Calculated distance to the site's neighbours, change in volume per atom, density of states near the Fermi level and substitution energy of silicon-doped crystals that contain platinum

Listed below are 9 silicon-doped crystals that contain platinum and their distance to the site's neighbours, change in volume per atom, density of states near the Fermi level and substitution energy, each computed in the unnamed code with PBEsol.

| crystal | crystal structure | defect | mean distance to neighbours (Å) | change in volume (%) | DOS within 0.4 eV of the Fermi level (states/eV per atom) | substitution energy (eV) |
|---|---|---|---|---|---|---|
| Sc4GaPt3 | R-3m | Si-doped, cell of 32 atoms | 3.0026 | -0.29 | 0.635 | 0.053 |
| Al3NiPt | Cm | Si-doped, −0.5% biaxial strain in the (11-20) plane, cell of 30 atoms | 2.7357 | -0.21 | 0.230 | 0.354 |
| AlPt3 | I4/mcm | Si-doped, cell of 32 atoms | 2.7324 | -0.06 | 0.478 | 0.756 |
| Zn3Al2Pt3 | Pm | Si-doped, cell of 32 atoms | 2.7170 | -0.14 | 0.286 | 0.834 |
| AlCuPt2 | P4/mmm | Si-doped, cell of 32 atoms | 2.6722 | -0.21 | 0.210 | 0.969 |
| Ti2Al2Cu2PtIr | P-4m2 | Si-doped, cell of 32 atoms | 2.5987 | -0.43 | 0.499 | 0.350 |
| AlPt | P2_13 | Si-doped, cell of 32 atoms | 2.5596 | -0.23 | 0.117 | 0.718 |
| PdPtGe | Pm | Si-doped, cell of 27 atoms | 2.5577 | -0.49 | 0.221 | -0.684 |
| Al6Ni2CuPt | P3m1 | Si-doped, cell of 30 atoms | 2.3948 | -0.68 | 0.212 | 0.259 |

Of the crystals listed, Si-doped AlCuPt2 has the highest substitution energy, 0.969 eV, and Si-doped PdPtGe has the lowest substitution energy, -0.684 eV. A broad positive relation between substitution energy and change in volume per atom is observed: a higher substitution energy mostly goes with a larger change in volume per atom. This does not hold for Si-doped AlCuPt2 compared with Si-doped AlPt3. With a higher substitution energy, 0.969 eV versus 0.756 eV, Si-doped AlCuPt2 nonetheless has a smaller change in volume per atom, -0.21 % versus -0.06 %. Only neutral defects are treated, and atoms added or removed are exchanged with the pure elements.